I ran PBEsol calculations in GPAW 26.7.0 on 15 indium-doped crystals that contain arsenic, and the table below collects their substitution energy and gap between filled and empty levels.

```
crystal      crystal structure                             defect  substitution energy (eV)  gap between filled and empty levels (eV)
Al5B2As5P2                 R3m         In-doped, cell of 42 atoms                       0.9                                       0.1
Mg2HfSiAs4                 I-4         In-doped, cell of 32 atoms                       0.8                                       0.0
Al2AsP                    P3m1         In-doped, cell of 36 atoms                       0.7                                       1.5
ZnSiAs2                  I-42d         In-doped, cell of 32 atoms                       0.6                                       0.0
AlGa5As6                  P3m1         In-doped, cell of 48 atoms                       0.4                                       0.4
Al4GaSb2As3               Imm2         In-doped, cell of 30 atoms                       0.3                                       0.7
Al5GaAs6                  P3m1         In-doped, cell of 48 atoms                       0.3                                       1.1
Ga3AlAs4                  Pmm2         In-doped, cell of 32 atoms                       0.3                                       0.6
AlGa2As3                P6_3mc         In-doped, cell of 36 atoms                       0.3                                       0.6
GaAlAs2                  P-4m2         In-doped, cell of 32 atoms                       0.3                                       1.0
Ga8SbAs7                   R3m         In-doped, cell of 48 atoms                       0.3                                       0.0
GaAl3As4                 P-43m         In-doped, cell of 32 atoms                       0.2                                       1.2
Ga3Sb2As                  Imm2         In-doped, cell of 30 atoms                       0.1                                       0.0
SnAsSe3                      –  In-doped, sheet, cell of 30 atoms                       0.1                                       0.0
Al4B3As6N                   Cm         In-doped, cell of 42 atoms                      -0.7                                       0.0
```

I find the highest substitution energy for In-doped Al5B2As5P2 (0.9 eV) and the lowest for In-doped Al4B3As6N (-0.7 eV). The substitution energy does not follow the gap between filled and empty levels in any clear way here.

All defects are neutral. Their energies refer to atoms exchanged with the pure elements.